Crystals that contain phosphorus: band gaps

Take 10 crystals that contain phosphorus. Their band gaps, as listed below, were obtained from HSEsol calculations in VASP. All structures had already been relaxed with PBE. The values here were calculated on those structures. The mean atomic mass is given by the composition. The calculations do not produce it.

| crystal | structure | mean atomic mass (u) | band gap (eV) |
|---|---|---|---|
| Al3In3Sb4AsP | Cm | 84.86 | 0.243 |
| AlGaIn4As2P4 | Cm | 69.14 | 1.131 |
| Ga2AsP | R3m | 61.34 | 1.543 |
| ZrCoP | half-Heusler | 60.38 | 1.948 |
| AlIn5P2N4 | Cm | 59.92 | 0.000 |
| Al2SbP | P3m1 | 51.67 | 0.816 |
| Ga2PN | P-4m2 | 46.11 | 0.256 |
| Al2AsP | P2_13 | 39.96 | 1.298 |
| Be3AsP | Pmm2 | 26.59 | 0.779 |
| LiMgP | P-62m | 20.74 | 0.867 |

Does the mean atomic mass follow the band gap? In this table, not in any clear way.